We ran PBEsol calculations in GPAW for 12 single layers that contain selenium. The table shows the resulting electron affinity and ionisation energy.

| crystal | electron affinity (eV) | ionisation energy (eV) |
|---|---|---|
| Zr2Hf2Se3S5 | 5.280 | 5.89 |
| Pt2Se3S | 4.414 | 5.85 |
| Zr3Se4S2 | 5.255 | 5.77 |
| Al3GaTe2SeS | 3.885 | 5.61 |
| HfPtSnSe6 | 4.845 | 5.53 |
| BiSb3TeSe5 | 4.919 | 5.45 |
| Bi2Sb4Te3Se6 | 4.731 | 5.44 |
| SrSbSe2Cl | 5.104 | 5.39 |
| In2Sb4Te3Se6 | 5.064 | 5.34 |
| TiPtSe2S2 | 5.134 | 5.30 |
| Zr8Te3Se5S8 | 5.108 | 5.15 |
| SnAsSe3 | 4.494 | 5.14 |

Knowing the electron affinity tells little about the ionisation energy here. 3 crystals in the table contain zirconium. Their mean electron affinity is 5.214 eV, compared with 4.732 eV for the remaining ones. Zr2Hf2Se3S5 has the largest electron affinity here (5.280 eV). Al3GaTe2SeS has the smallest (3.885 eV).